# Calculated values of density of states near the Fermi level, mean nearest-neighbour distance and work function across films that contain carbon

Below we give the density of states near the Fermi level, mean nearest-neighbour distance and work function for 12 films that contain carbon, as calculated with LDA in SIESTA 5.4.2.

```
crystal          crystal structure                    film  DOS within 0.2 eV of the Fermi level (states/eV per atom)  mean nearest-neighbour distance (Å)  work function (eV)
Si3C(11-20)                   P3m1                  10.1 Å                                                       0.17                                 1.99                 4.7
SiC(10-10)               NiAs type                   5.0 Å                                                       0.17                                 1.97                 6.0
HfTaC2(110)                 P4/mmm                   6.8 Å                                                       0.27                                 2.19                 3.5
TaC(001)                 rock salt                   4.5 Å                                                       0.33                                 2.13                 3.5
Ta2NbCN2(10-10)                  –   9 Å, C at the surface                                                       0.40                                 2.04                 4.7
NbC(110)               zinc blende                   8.6 Å                                                       0.41                                 2.03                 4.0
Zr3CN2(001)                   Immm                   9.9 Å                                                       0.41                                 2.21                 2.6
Ta2VCN2(010)                  Amm2                  13.4 Å                                                       0.57                                 1.96                 4.1
Zr9Si4C2(100)                    –  11 Å, C at the surface                                                       0.73                                 2.40                 2.8
Hf4CN(100)                    Cmmm                   7.6 Å                                                       0.74                                 2.19                 3.3
NbVC(11-20)                   P3m1                   7.6 Å                                                       0.79                                 2.01                 3.3
Ti2C(11-20)                   R-3m                   4.6 Å                                                       1.00                                 2.03                 2.9
```

A larger work function mostly goes with a smaller mean nearest-neighbour distance in this set. Compared with Ti2C(11-20), HfTaC2(110) has a larger work function (3.5 eV against 2.9 eV), yet a larger mean nearest-neighbour distance (2.19 Å against 2.03 Å), contrary to the trend.

Another exception involves NbVC(11-20) and Ta2NbCN2(10-10). Here Ta2NbCN2(10-10) shows the larger work function, 4.7 eV against 3.3 eV, and nevertheless a larger mean nearest-neighbour distance, 2.04 Å against 2.01 Å for NbVC(11-20). The table spans work function values between 2.6 eV, for Zr3CN2(001), and 6.0 eV, for SiC(10-10).